Films with (0001) faces: minimum direct gap and ionisation energy

Each row holds one of 7 films with (0001) faces. The columns give the minimum direct gap and ionisation energy, calculated with MS2 in GPAW 26.7.0. A prior relaxation with PBE provided the structures for these calculations.

<table>
<tr><th>crystal</th><th>crystal structure</th><th>film</th><th>minimum direct gap (eV)</th><th>ionisation energy (eV)</th></tr>
<tr><td>Ge4Cl(0001)</td><td>–</td><td>13 Å, H-capped, Cl at the surface</td><td>0.38</td><td>6.127</td></tr>
<tr><td>MgO(0001)</td><td>–</td><td>11 Å, Mg at the surface</td><td>3.68</td><td>5.651</td></tr>
<tr><td>Mg3Zn2O5(0001)</td><td>–</td><td>11 Å, Zn at the surface</td><td>2.14</td><td>5.916</td></tr>
<tr><td>GeO2(0001)</td><td>P3_221</td><td>9.6 Å</td><td>3.89</td><td>8.480</td></tr>
<tr><td>Ge4Br(0001)</td><td>–</td><td>13 Å, H-capped, Br at the surface</td><td>0.35</td><td>5.669</td></tr>
<tr><td>Ge4F(0001)</td><td>–</td><td>13 Å, H-capped, F at the surface</td><td>0.35</td><td>7.130</td></tr>
<tr><td>Ge4H(0001)</td><td>–</td><td>13 Å, H-capped, H at the surface</td><td>0.45</td><td>4.594</td></tr>
</table>

The ionisation energy ranges from 4.594 eV for Ge4H(0001) to 8.480 eV for GeO2(0001). The minimum direct gap varies without a clear pattern when the crystals are compared by ionisation energy. MgO(0001) and Ge4Br(0001) have nearly the same ionisation energy, at 5.651 eV and 5.669 eV. Their values of the minimum direct gap differ clearly, at 3.68 eV and 0.35 eV.